Listed here are 12 point defects in crystals that contain hafnium together with their density of states near the Fermi level, maximum shift of a host atom and outward shift of the neighbours, each obtained from a PBE calculation in VASP 6.6.1.

```json
[
  {"crystal": "Hf2CN", "crystal structure": "R-3m", "defect": "C-on-N antisite, cell of 28 atoms", "DOS within 0.4 eV of the Fermi level (states/eV per atom)": 0.22, "max. shift of a host atom (Å)": 0.0, "mean outward shift of neighbours (Å)": -0.01},
  {"crystal": "Hf3TiN4", "crystal structure": "Pm-3m", "defect": "N vacancy (next to 4 Hf and 2 Ti), cell of 31 atoms", "DOS within 0.4 eV of the Fermi level (states/eV per atom)": 0.39, "max. shift of a host atom (Å)": 0.0, "mean outward shift of neighbours (Å)": 0.03},
  {"crystal": "ZrHf3N4", "crystal structure": "Pm-3m", "defect": "Zr-on-Hf antisite, cell of 32 atoms", "DOS within 0.4 eV of the Fermi level (states/eV per atom)": 0.30, "max. shift of a host atom (Å)": 0.0, "mean outward shift of neighbours (Å)": 0.04},
  {"crystal": "ZrHf", "crystal structure": "WC type", "defect": "Zr vacancy, cell of 35 atoms", "DOS within 0.4 eV of the Fermi level (states/eV per atom)": 1.03, "max. shift of a host atom (Å)": 0.0, "mean outward shift of neighbours (Å)": -0.02},
  {"crystal": "Hf4TiN5", "crystal structure": "R-3m", "defect": "N vacancy (site 2 of 3), cell of 29 atoms", "DOS within 0.4 eV of the Fermi level (states/eV per atom)": 0.36, "max. shift of a host atom (Å)": 0.1, "mean outward shift of neighbours (Å)": 0.03},
  {"crystal": "ZrHf5N6", "crystal structure": "P-3m1", "defect": "Hf vacancy (site 2 of 3), cell of 35 atoms", "DOS within 0.4 eV of the Fermi level (states/eV per atom)": 0.27, "max. shift of a host atom (Å)": 0.1, "mean outward shift of neighbours (Å)": 0.08},
  {"crystal": "ZrHfN2", "crystal structure": "P-6m2", "defect": "Zr vacancy, cell of 35 atoms", "DOS within 0.4 eV of the Fermi level (states/eV per atom)": 0.26, "max. shift of a host atom (Å)": 0.1, "mean outward shift of neighbours (Å)": 0.10},
  {"crystal": "HfTi2NbN4", "crystal structure": "Pmm2", "defect": "Ti vacancy (site 2 of 2), cell of 31 atoms", "DOS within 0.4 eV of the Fermi level (states/eV per atom)": 0.34, "max. shift of a host atom (Å)": 0.1, "mean outward shift of neighbours (Å)": 0.05},
  {"crystal": "HfTi2TaSi8", "crystal structure": "Pm", "defect": "Si vacancy (site 3 of 8), cell of 23 atoms", "DOS within 0.4 eV of the Fermi level (states/eV per atom)": 0.31, "max. shift of a host atom (Å)": 0.1, "mean outward shift of neighbours (Å)": -0.02},
  {"crystal": "HfWN2", "crystal structure": "P-6", "defect": "Hf vacancy (6-fold site), cell of 35 atoms", "DOS within 0.4 eV of the Fermi level (states/eV per atom)": 0.23, "max. shift of a host atom (Å)": 0.2, "mean outward shift of neighbours (Å)": 0.06},
  {"crystal": "HfCo2Si2", "crystal structure": "I4/mmm", "defect": "Co vacancy, −1.5% biaxial strain in the (001) plane, cell of 24 atoms", "DOS within 0.4 eV of the Fermi level (states/eV per atom)": 0.56, "max. shift of a host atom (Å)": 0.2, "mean outward shift of neighbours (Å)": -0.25},
  {"crystal": "HfCo2", "crystal structure": "cubic Laves", "defect": "Hf vacancy, cell of 23 atoms", "DOS within 0.4 eV of the Fermi level (states/eV per atom)": 1.28, "max. shift of a host atom (Å)": 0.5, "mean outward shift of neighbours (Å)": -0.04}
]
```

Where the outward shift of the neighbours is larger, the density of states near the Fermi level is mostly lower. The Ti vacancy in HfTi2NbN4 goes against this trend. Its outward shift of the neighbours is larger than that of the C-on-N antisite in Hf2CN, 0.05 Å against -0.01 Å. Yet its density of states near the Fermi level is higher, 0.34 states/eV per atom against 0.22 states/eV per atom. The density of states near the Fermi level ranges from 0.22 states/eV per atom for the C-on-N antisite in Hf2CN to 1.28 states/eV per atom for the Hf vacancy in HfCo2.